**Crystals of space group I-42m: mean nearest-neighbour distance and formation energy**

Calculations with SevenNet-l3i5 in SevenNet gave the mean nearest-neighbour distance and formation energy of 9 crystals of space group I-42m, which are listed in the table. The mean atomic mass was worked out from the formula and was not part of the computed results.

```
crystal     mean nearest-neighbour distance (Å)  formation energy (eV/atom)  mean atomic mass (u)
ScZr2CuO6                                2.1687                      -2.602                    39
ScZr2AgO6                                2.1765                      -2.679                    43
YAl2BiO6                                 2.0082                      -2.652                    45
ScZr2AuO6                                2.1816                      -2.562                    52
ZrHf2SnO8                                2.0434                      -2.956                    58
SrHf2PbO6                                2.2029                      -2.979                    75
BaZrAl2Se6                               2.6621                      -0.960                    76
FeCu2SnSe4                               2.4500                      -0.266                    77
NaMn2InTe4                               2.8044                      -0.365                    95
```

- In most pairs of crystals, the one with the higher mean atomic mass also had the larger mean nearest-neighbour distance.
- YAl2BiO6 and ScZr2CuO6 did not fit this. The mean atomic mass of YAl2BiO6 was higher (45 u against 39 u), but its mean nearest-neighbour distance, 2.0082 Å, was smaller than the 2.1687 Å of ScZr2CuO6.
- With almost equal mean atomic masses, 75 u for SrHf2PbO6 and 76 u for BaZrAl2Se6, the two crystals still differed clearly in mean nearest-neighbour distance: 2.2029 Å against 2.6621 Å.